Here we look at 6 crystals of the ReO3 type. For each one, PBE calculations in GPAW gave the density, band gap, volume per atom and Fermi velocity shown in the table.

\begin{tabular}{lrrrr}
\hline
crystal & density (g/cm³) & band gap (eV) & volume per atom (Å³) & mean Fermi velocity (×10⁵ m/s) \\
\hline
MoS3 & 3.1 & 0.000 & 25.7 & 5.2 \\
CoF3 & 3.4 & 0.000 & 14.0 & 2.0 \\
MoO3 & 4.3 & 0.000 & 13.9 & 1.9 \\
WS3 & 4.5 & 0.000 & 25.7 & 5.1 \\
MoSe3 & 4.6 & 0.000 & 30.2 & 5.4 \\
WSe3 & 5.8 & 0.000 & 30.2 & 5.6 \\
\hline
\end{tabular}

A series in which one element moves down its group shows the volume per atom increasing at every step: MoO3 13.9 Å³, MoS3 25.7 Å³, MoSe3 30.2 Å³. Compare the Fermi velocity and volume per atom columns: a higher Fermi velocity tends to go with a larger volume per atom.